## Table of density and formation energy for crystals that contain antimony

This exercise uses 10 crystals that contain antimony. Their density and formation energy come from calculations with PET-OMat-S in UPET. Note the mean atomic mass column. It is taken from the formula, not from the calculations.

| crystal | structure | mean atomic mass (u) | density (g/cm³) | formation energy (eV/atom) |
|---|---|---|---|---|
| Al6SbP5 | P3m1 | 37 | 2.735 | −0.5028 |
| Al6Sb2As3P | Pm | 55 | 3.634 | −0.3526 |
| K6SbPTe8 | Amm2 | 88 | 3.681 | −0.6436 |
| Al2GaIn3Sb3As3 | P31m | 88 | 4.899 | −0.1485 |
| In4SbP2N | P-4m2 | 82 | 5.342 | 0.0062 |
| GaSb | P4/mmm | 96 | 6.042 | 0.1228 |
| Nb4SbAsP2 | Pc | 79 | 7.289 | −0.6234 |
| CdNiSb4 | P2_1/c | 110 | 7.343 | −0.0120 |
| NaCo4Sb12 | Im-3 | 101 | 7.403 | −0.1892 |
| Hf2AgSb3 | P-4m2 | 138 | 9.992 | −0.3075 |

Sort the crystals by mean atomic mass. The density then mostly grows as well. So a higher mean atomic mass tends to mean a higher density. Not every pair follows the trend. Take K6SbPTe8 and Nb4SbAsP2, with a mean atomic mass of 88 u and 79 u. The density values are 3.681 g/cm³ and 7.289 g/cm³. So the density of K6SbPTe8 is lower, against the trend. K6SbPTe8 has heavier atoms than Nb4SbAsP2, yet it is less dense. The reason is the volume per atom, which is 39.7 Å³ for K6SbPTe8 and 17.9 Å³ for Nb4SbAsP2. Since density is mean atomic mass divided by this volume, the extra room decides the result.